### Calculated density of states near the Fermi level and work function of films that contain aluminium

This table lists the density of states near the Fermi level and work function of 11 films that contain aluminium. All values were calculated with PBE in SIESTA 5.4.2. Keep in mind where the structures come from. They were relaxed earlier with PBEsol.

| crystal | crystal structure | film | DOS within 0.2 eV of the Fermi level (states/eV per atom) | work function (eV) |
|---|---|---|---|---|
| AlIr(110) | CsCl type | 14.8 Å | 0.3 | 4.90 |
| Al2Ga2PdGe(11-20) | R3m | 8.6 Å | 0.3 | 4.26 |
| ZrAl3(100) | I4/mmm | 10.0 Å | 0.4 | 3.96 |
| Al4Ag3(11-20) | R3m | 5.8 Å | 0.5 | 3.97 |
| ZnAlIr4B4(110) | C2/m | 11.3 Å | 0.5 | 4.40 |
| Al7Ni2Cu9(100) | – | 9 Å, Ni at the surface | 0.5 | 4.18 |
| TiAl3NiPt(010) | Amm2 | 7.8 Å | 0.6 | 4.14 |
| TaAlGa2(100) | I-4m2 | 5.7 Å | 0.7 | 4.26 |
| TaAlCo2(110) | P4/mmm | 5.9 Å | 0.8 | 4.13 |
| AlCo(11-20) | WC type | 8.1 Å | 0.8 | 3.89 |
| Nb2Al(11-20) | P6_3/mmc | 9.3 Å | 1.0 | 4.29 |

In this table, knowing the density of states near the Fermi level of a crystal tells you little about its work function. The two are not clearly linked.